Table of defect formation energy and maximum shift of a host atom for lithium interstitials

Below, 18 lithium interstitials are listed together with their defect formation energy and maximum shift of a host atom. All values were obtained from calculations with PBEsol in VASP.

```
crystal	crystal structure	defect	defect formation energy (eV)	max. shift of a host atom (Å)
Si3N4	P6_3/m	Li interstitial, cell of 43 atoms	2.026	0.1
Sc2AlGaO6	R3	Li interstitial, cell of 41 atoms	1.661	0.5
NiO	R-3m	Li interstitial, cell of 29 atoms	1.621	0.3
MgGa2O4	R3m	Li interstitial, cell of 29 atoms	1.200	0.3
LiCoO2	R-3m	Li interstitial, cell of 29 atoms	1.127	0.4
ZrHf2TiO8	P-42m	Li interstitial, cell of 25 atoms	1.061	0.2
Sr2MgH6	P-3m1	Li interstitial, cell of 28 atoms	0.718	0.5
AlB4Sb4N	R3m	Li interstitial, cell of 31 atoms	0.121	0.8
Al2SbAs	R3m	Li interstitial, cell of 29 atoms	0.059	0.1
Al2Ga2Sb3P	Amm2	Li interstitial, cell of 33 atoms	-0.234	0.1
Si4GeSn2C5	Pm	Li interstitial, cell of 25 atoms	-0.237	0.3
GaInSb2	R3m	Li interstitial, cell of 29 atoms	-0.256	0.1
SiGe3Sn4	P3m1	Li interstitial, cell of 33 atoms	-0.302	0.1
CaH2CClO3	C2/m	Li interstitial, cell of 33 atoms	-0.404	1.5
K2TaNbO6	P4/mmm	Li interstitial, cell of 31 atoms	-0.471	0.3
Ag2O	Pn-3m	Li interstitial, cell of 25 atoms	-1.259	1.0
ZnCuO2	P3m1	Li interstitial, cell of 37 atoms	-1.888	0.4
KLiBi2O6	R3	Li interstitial, cell of 31 atoms	-3.212	0.3
```

No consistent connection is found here between maximum shift of a host atom and defect formation energy. The highest defect formation energy in the table is found for the Li interstitial in Si3N4 (2.026 eV), the lowest for the Li interstitial in KLiBi2O6 (-3.212 eV).